The volume per atom, Poisson's ratio and bulk modulus of crystals of space group Imm2

This table gathers volume per atom, Poisson's ratio and bulk modulus for 14 crystals of space group Imm2. All of them came from MACE-MPA-0 calculations run in MACE.

```
crystal	volume per atom (Å³)	Poisson's ratio	bulk modulus (GPa)
Zn2Hg3Te5	33.95	0.312	37.23
AlGa6Sb7	29.83	0.281	49.76
Al2In3As5	26.93	0.318	61.35
Al2In3P5	24.08	0.308	83.06
AlIn2AsN2	17.54	0.339	100.32
Na2In2SeO3	17.20	0.337	52.84
HfVP2	15.59	0.252	151.14
CoNiMoSi6	13.71	0.314	165.33
Zn4CdO5	13.21	0.365	117.61
Mg2GeH2O5	12.81	0.339	59.46
Co3Tc	11.67	0.303	236.37
Co2NiCu	11.18	0.311	180.02
ZrTiCrN3	10.19	0.317	222.71
Nb2V2CN3	10.11	0.346	309.23
```

Where the volume per atom was larger, the bulk modulus was usually lower. The tendency did not hold for AlIn2AsN2 and Mg2GeH2O5. Although AlIn2AsN2 had the larger volume per atom, 17.54 Å³ against 12.81 Å³, its bulk modulus was higher (100.32 GPa against 59.46 GPa). The mean volume per atom was 24.59 Å³ for the 4 crystals that contain aluminium and 14.96 Å³ for the remainder. It should be kept in mind that such calculations could not settle whether all of these crystals were makeable, as some existed only on paper.